# Crystals of space group Pmm2 compared by band gaps

This table holds band gaps for 11 crystals of space group Pmm2. The values come from HSEsol calculations in the unnamed plane-wave code. Geometries were relaxed with PBEsol in a preceding step. No calculation enters the mean atomic mass, which follows from the formula. Whether every crystal listed can be made is not settled by these calculations. Some are known only on paper.

```json
[
  {"crystal": "RbLaSeO", "band gap (eV)": 1.9, "mean atomic mass (u)": 79.8},
  {"crystal": "Ba2SrHf3O9", "band gap (eV)": 5.1, "mean atomic mass (u)": 69.4},
  {"crystal": "RbYSeO", "band gap (eV)": 1.6, "mean atomic mass (u)": 67.3},
  {"crystal": "Sn4TeO7", "band gap (eV)": 0.0, "mean atomic mass (u)": 59.5},
  {"crystal": "ZrHf2SnO8", "band gap (eV)": 4.0, "mean atomic mass (u)": 57.9},
  {"crystal": "RbScSeO", "band gap (eV)": 1.3, "mean atomic mass (u)": 56.3},
  {"crystal": "Mg3Cd3SeS5", "band gap (eV)": 1.5, "mean atomic mass (u)": 54.1},
  {"crystal": "W3MoO12", "band gap (eV)": 1.4, "mean atomic mass (u)": 52.5},
  {"crystal": "Sr2TiSnO6", "band gap (eV)": 3.8, "mean atomic mass (u)": 43.8},
  {"crystal": "ZrTiGe2O6", "band gap (eV)": 2.4, "mean atomic mass (u)": 38.0},
  {"crystal": "ZrTi3O8", "band gap (eV)": 4.3, "mean atomic mass (u)": 30.2}
]
```

The largest band gap belongs to Ba2SrHf3O9, the smallest to Sn4TeO7. The band gap does not follow the mean atomic mass in any clear way here.

In the series RbScSeO 1.3 eV, RbYSeO 1.6 eV, RbLaSeO 1.9 eV, one element moves down its group, and the band gap rises at each step. The band gap averages 3.6 eV over the 3 crystals that contain zirconium and 2.1 eV over all others.